Exercise: comparing electron affinity, ionisation energy and minimum direct gap across films that contain arsenic

We start from a table of 17 films that contain arsenic. For each one it gives the electron affinity, ionisation energy and minimum direct gap, as calculated with WC in GPAW 26.7.0. Before these calculations, the structures were relaxed with a different method, PBE.

```
crystal            crystal structure    film  electron affinity (eV)  ionisation energy (eV)  minimum direct gap (eV)
GaInBiAs(11-20)                  R3m   6.7 Å                   4.323                    4.54                      0.3
GaInSbAs(11-20)                  R3m   8.8 Å                   3.903                    4.66                      0.8
Ga2SbAs(11-20)                   R3m   8.5 Å                   3.863                    4.67                      0.9
InBBiAs(11-20)                   R3m   4.1 Å                   3.852                    4.68                      1.0
AlGa2Sb2As(100)                 Imm2   4.3 Å                   3.964                    4.83                      0.9
GaAs(110)                zinc blende  16.3 Å                   4.134                    4.84                      0.7
InAs(110)                zinc blende  10.9 Å                   4.337                    4.87                      0.5
Ga3SbAsP(11-20)                 P3m1   8.2 Å                   3.985                    4.92                      1.1
Ga2AsN(11-20)                   P3m1   7.3 Å                   4.411                    4.98                      0.6
Al2InSb2As(11-20)               P3m1   6.6 Å                   4.740                    4.99                      0.3
Ga4InAs5(100)                   Imm2   6.2 Å                   4.657                    5.05                      0.6
Ga2AsP(11-20)                    R3m   8.0 Å                   4.059                    5.19                      1.5
In2AsP(11-20)                   P3m1   6.4 Å                   4.155                    5.29                      1.3
GaInAsN(11-20)                   R3m   3.8 Å                   3.541                    5.32                      2.0
Al6As5P(10-10)                  P31m  12.0 Å                   3.780                    5.34                      1.7
Al3SbAs2(11-20)                 P3m1   4.2 Å                   3.568                    5.36                      1.9
Ga5AsP4(010)                      Cm   3.9 Å                   3.746                    5.57                      2.0
```

Of the crystals in the table, Al2InSb2As(11-20) has the largest electron affinity, 4.740 eV, and GaInAsN(11-20) the smallest, 3.541 eV. Crystals with a larger electron affinity mostly have a smaller minimum direct gap. A case that runs against it is In2AsP(11-20), whose electron affinity of 4.155 eV exceeds the 3.903 eV of GaInSbAs(11-20), while its minimum direct gap of 1.3 eV is larger than the value for GaInSbAs(11-20), 0.8 eV.